Computed mean nearest-neighbour distance and band gap across crystals that contain sulfur

Listed below are the mean nearest-neighbour distance and band gap of 7 crystals that contain sulfur. The numbers come from calculations with PW91 as the method and SIESTA as the code.

| crystal | mean nearest-neighbour distance (Å) | band gap (eV) |
|---|---|---|
| Mg4Se3S (R3m) | 2.5578 | 2.6 |
| Mg6ZnS7 (R-3m) | 2.6154 | 1.9 |
| Zn5SeS4 (R3m) | 2.3583 | 1.6 |
| ZnS2 (Pa-3) | 2.2626 | 1.5 |
| Cd5SeS4 (R3m) | 2.5603 | 0.8 |
| MgHg4SeS4 (R3m) | 2.5721 | 0.0 |
| Hg5SeS4 (R3m) | 2.5765 | 0.0 |

Sorting by band gap does not put the mean nearest-neighbour distance values into any recognisable order. Of all crystals in the table, Mg6ZnS7 has the largest mean nearest-neighbour distance, at 2.6154 Å, and ZnS2 the smallest, at 2.2626 Å.